## Formation energy and band gap for a set of crystals that contain oxygen

Table contents: formation energy and band gap of 8 crystals that contain oxygen, from PBEsol calculations performed with GPAW. Unlike the other columns, the mean atomic mass follows from the chemical formula rather than from calculation.

| crystal | structure | mean atomic mass (u) | formation energy (eV/atom) | band gap (eV) |
|---|---|---|---|---|
| La2NbZnO6 | P4/mmm | 53 | -2.74 | 0.0 |
| Ti3WPb3O12 | R3 | 60 | -2.22 | 3.3 |
| BaCaPb2O6 | P4/mmm | 69 | -1.64 | 0.0 |
| Mg3Pb2As2O2 | I4/mmm | 74 | -0.95 | 0.0 |
| Li4GeO4 | Cmcm | 18 | -1.99 | 4.0 |
| W3MoO12 | I4mm | 52 | -2.13 | 0.3 |
| BaSrTa2O6 | P4/mmm | 68 | -2.95 | 0.0 |
| NaLaSn2O6 | I-42m | 50 | -2.18 | 2.0 |

Crystals with a higher mean atomic mass tend to have a smaller band gap. Ti3WPb3O12 deviates from this trend: its mean atomic mass (60 u) exceeds that of W3MoO12 (52 u), yet its band gap (3.3 eV) is larger than that of W3MoO12 (0.3 eV).